A table of ionisation energy, electron affinity and band gap for films with (001) faces that contain silicon

Here, 8 films with (001) faces that contain silicon are listed with their ionisation energy, electron affinity and band gap. Each value was computed with HSE06@PBE in GPAW. These calculations start from structures that had already been relaxed with PBEsol.

\begin{tabular}{lrrrrr}
\hline
crystal & crystal structure & film & ionisation energy (eV) & electron affinity (eV) & band gap (eV) \\
\hline
SrCaSi(001) & Pnma & 18.0 Å & 2.66 & 2.02 & 0.64 \\
Si2Te3O10(001) & – & 9 Å, Si at the surface & 7.62 & 2.69 & 4.93 \\
Hf3Si2O10(001) & – & 8 Å, Si at the surface & 8.57 & 3.26 & 5.31 \\
Si(001) & diamond & 9.5 Å, H-capped & 5.47 & 3.51 & 1.96 \\
Zr5Si5Se4O16(001) & – & 13 Å, Se at the surface & 5.02 & 3.65 & 1.37 \\
SiO2(001) & – & 9 Å, O at the surface & 9.48 & 3.93 & 5.55 \\
Zr3Si3S4O8(001) & – & 8 Å, S at the surface & 6.48 & 4.06 & 2.42 \\
Si3GeO8(001) & Immm & 9.1 Å & 8.83 & 4.74 & 4.09 \\
\hline
\end{tabular}

The table spans values of the band gap from 0.64 eV to 5.55 eV. The top value is found for SiO2(001). The bottom value is found for SrCaSi(001). Most crystals with a higher ionisation energy also show a larger band gap. This does not have to hold for every pair. The trend does not hold for Si3GeO8(001) and Si2Te3O10(001). Si3GeO8(001) has an ionisation energy of 8.83 eV, while Si2Te3O10(001) has 7.62 eV. However, Si3GeO8(001) has a band gap of 4.09 eV, which is smaller than the 4.93 eV of Si2Te3O10(001).